### Maximum gap near the Fermi level, substitution energy, change in volume per atom and distance to the site's neighbours computed for zinc-doped crystals

The following table gives calculated maximum gap near the Fermi level, substitution energy, change in volume per atom and distance to the site's neighbours for 7 zinc-doped crystals. The calculations used rev-vdW-DF2 and were carried out with VASP.

<table>
<tr><th>crystal</th><th>crystal structure</th><th>defect</th><th>max. gap near the Fermi level (eV)</th><th>substitution energy (eV)</th><th>change in volume (%)</th><th>mean distance to neighbours (Å)</th></tr>
<tr><td>GeBi4Se7</td><td>P-3m1</td><td>Zn-doped, cell of 36 atoms</td><td>0.384</td><td>0.576</td><td>−1.86</td><td>3.04</td></tr>
<tr><td>SnBiSbTe4</td><td>R3m</td><td>Zn-doped, cell of 28 atoms</td><td>0.404</td><td>0.345</td><td>−1.76</td><td>3.24</td></tr>
<tr><td>CrInCl2O2</td><td>Pmm2</td><td>Zn-doped, cell of 24 atoms</td><td>1.067</td><td>0.958</td><td>0.60</td><td>2.26</td></tr>
<tr><td>CdCl2</td><td>R-3m</td><td>Zn-doped, cell of 36 atoms</td><td>3.290</td><td>0.059</td><td>−1.24</td><td>2.50</td></tr>
<tr><td>GeBi2Sb2Te7</td><td>P3m1</td><td>Zn-doped, cell of 36 atoms</td><td>0.449</td><td>0.342</td><td>−0.82</td><td>3.14</td></tr>
<tr><td>MnPS3</td><td>C2/m</td><td>Zn-doped, cell of 30 atoms</td><td>0.850</td><td>−0.154</td><td>−0.02</td><td>2.57</td></tr>
<tr><td>SbI3</td><td>R-3</td><td>Zn-doped, cell of 32 atoms</td><td>1.991</td><td>0.474</td><td>−2.79</td><td>2.87</td></tr>
</table>

Values of the distance to the site's neighbours lie between 2.26 Å, for Zn-doped CrInCl2O2, and 3.24 Å, for Zn-doped SnBiSbTe4. Across the table, the distance to the site's neighbours mostly falls as the maximum gap near the Fermi level rises, though not in every case.

One case that departs from this is Zn-doped SnBiSbTe4, whose maximum gap near the Fermi level of 0.404 eV exceeds the 0.384 eV of Zn-doped GeBi4Se7, while its distance to the site's neighbours of 3.24 Å is larger than the 3.04 Å of Zn-doped GeBi4Se7. Separating the 3 crystals that contain bismuth from the others gives mean values of the distance to the site's neighbours of 3.14 Å and 2.55 Å, respectively.